# Exercise: maximum zone-centre phonon frequency without LO shift, Young's modulus and Fermi velocity for a set of crystals of space group P6/mmm

The table below lists the maximum zone-centre phonon frequency without LO shift, Young's modulus and Fermi velocity of 15 crystals of space group P6/mmm, all calculated with PBEsol in VASP 6.6.1.

| crystal | max. phonon at Γ, no LO shift (cm⁻¹) | Young's modulus (GPa) | mean Fermi velocity (×10⁵ m/s) |
|---|---|---|---|
| LiCu2 | 360.56 | 62.39 | 9.9 |
| Hg2Pb | 95.91 | 17.99 | 10.9 |
| Li2Zn | 390.68 | 49.41 | 8.3 |
| Cu2Mo | 258.44 | 236.65 | 2.9 |
| ZrAl2 | 409.39 | 176.87 | 6.2 |
| Zr | 148.34 | 119.06 | 3.3 |
| HfAl2 | 402.35 | 165.68 | 5.9 |
| ThZn2 | 194.67 | 102.52 | 3.6 |
| YHg2 | 137.31 | 92.01 | 6.3 |
| TaB2 | 818.79 | 522.37 | 8.8 |
| ScB2 | 768.28 | 454.30 | 6.1 |
| LuB2 | 702.95 | 415.71 | 6.9 |
| ThAl2 | 395.90 | 151.80 | 4.4 |
| FeB2 | 802.38 | 374.15 | 3.4 |
| YAg2 | 170.52 | 64.06 | 5.0 |

The Young's modulus and the maximum zone-centre phonon frequency without LO shift broadly rise together: the crystals with a higher Young's modulus are, for the most part, those with a higher maximum zone-centre phonon frequency without LO shift. This does not hold for every pair. Although the Young's modulus of Zr (119.06 GPa) is higher than that of Li2Zn (49.41 GPa), the maximum zone-centre phonon frequency without LO shift of Zr is lower: 148.34 cm⁻¹ against 390.68 cm⁻¹.